### Crystals with the spinel structure and their net spin moment per atom and band gap

The table below lists the net spin moment per atom and band gap of 7 crystals with the spinel structure, all calculated at the HSEsol level with the unnamed code. The calculations start from structures that had been relaxed with PBEsol.

\begin{tabular}{lrr}
\hline
crystal & net moment per atom (μB) & band gap (eV) \\
\hline
In2NiS4 & 0.29 & 0.000 \\
Cr2CuO4 & 0.71 & 0.000 \\
Cr2CdO4 & 0.86 & 3.585 \\
MnCr2O4 & 0.14 & 3.612 \\
Cr2CoO4 & 0.43 & 3.575 \\
Cr2CdSe4 & 0.86 & 1.237 \\
Cr2CdS4 & 0.86 & 1.546 \\
\hline
\end{tabular}

Knowing the band gap of a crystal in this set would tell one little about its net spin moment per atom. With band gaps of 3.612 eV and 3.575 eV, MnCr2O4 and Cr2CoO4 are hardly distinguishable in this respect, yet the net spin moment per atom is 0.14 μB for the one and 0.43 μB for the other.